Computed maximum gap near the Fermi level and change in volume per atom of tin-doped crystals that contain nitrogen

We run Quantum ESPRESSO 7.5 with PBEsol on 12 tin-doped crystals that contain nitrogen and report their calculated maximum gap near the Fermi level and change in volume per atom in the table.

```
crystal     crystal structure                                                                defect  max. gap near the Fermi level (eV)  change in volume (%)
ScN                  P6_3/mmc                                            Sn-doped, cell of 32 atoms                                 0.6                 0.300
ScAlGa2N4               P-42m                                            Sn-doped, cell of 32 atoms                                 2.1                 3.225
AlGa2N3                 I-4m2                                            Sn-doped, cell of 30 atoms                                 1.9                 3.577
Sc2GaInN4                P3m1                                            Sn-doped, cell of 32 atoms                                 1.2                 2.201
GaN                  wurtzite                                            Sn-doped, cell of 36 atoms                                 1.6                 2.740
YSc2InN4                I-4m2  Sn-doped, −0.75% biaxial strain in the (001) plane, cell of 40 atoms                                 0.7                −0.295
GaAlN2                   P3m1                                            Sn-doped, cell of 32 atoms                                 2.1                 2.946
AlGaIn2N4                 I-4                                            Sn-doped, cell of 32 atoms                                 0.8                 0.757
AlGa3In2N6                 Cm                                            Sn-doped, cell of 24 atoms                                 0.9                 0.996
YScAl2N4                 P2/m                                            Sn-doped, cell of 32 atoms                                 0.9                 0.203
GaAl3N4                 Pm-3m                                            Sn-doped, cell of 32 atoms                                 1.4                 4.074
Ga2InN3                  P3m1                                            Sn-doped, cell of 36 atoms                                 0.5                 0.146
```

The 5 crystals that contain indium have a mean maximum gap near the Fermi level of 0.8 eV, the others one of 1.5 eV. Crystals with a larger change in volume per atom mostly have a larger maximum gap near the Fermi level as well. Sn-doped GaAl3N4 and Sn-doped GaAlN2 run against this tendency: Sn-doped GaAl3N4 has the larger change in volume per atom of the two (4.074 % against 2.946 %), yet its maximum gap near the Fermi level, 1.4 eV, is smaller than that of Sn-doped GaAlN2, 2.1 eV.